Table of density, effective electron mass and maximum zone-centre phonon frequency without LO shift for crystals of two elements

This table covers 11 crystals of two elements. It gives their density, effective electron mass and maximum zone-centre phonon frequency without LO shift, calculated with HSE06+D3. The program was VASP 6.6.1.

```
crystal,structure,density (g/cm³),electron mass (mₑ),"max. phonon at Γ, no LO shift (cm⁻¹)"
HgF,I4/mmm,9.485,0.4,360
PtS2,CdI2 type,7.773,0.3,352
Bi2Te3,R-3m,7.719,0.1,148
HfSe2,CdI2 type,7.293,0.5,228
SnS2,CdI2 type,4.332,0.4,354
SnS2,P6_3mc,4.329,0.4,371
SiS2,CdI2 type,2.790,0.4,595
SO2,Aea2,1.867,2.8,1353
CO2,P4_2/mnm,1.613,0.7,2431
CO2,Pa-3,1.609,0.7,2455
CS2,P4_2/mnm,1.363,1.5,1553
```

Of all entries, CO2 (Pa-3) has the highest maximum zone-centre phonon frequency without LO shift: 2455 cm⁻¹. At the other end is Bi2Te3, with 148 cm⁻¹. In most cases a higher density goes with a lower maximum zone-centre phonon frequency without LO shift. This is a tendency, not a law. Compare HgF and HfSe2. The density of HgF is higher: 9.485 g/cm³ against 7.293 g/cm³. But its maximum zone-centre phonon frequency without LO shift is higher: 360 cm⁻¹ against 228 cm⁻¹.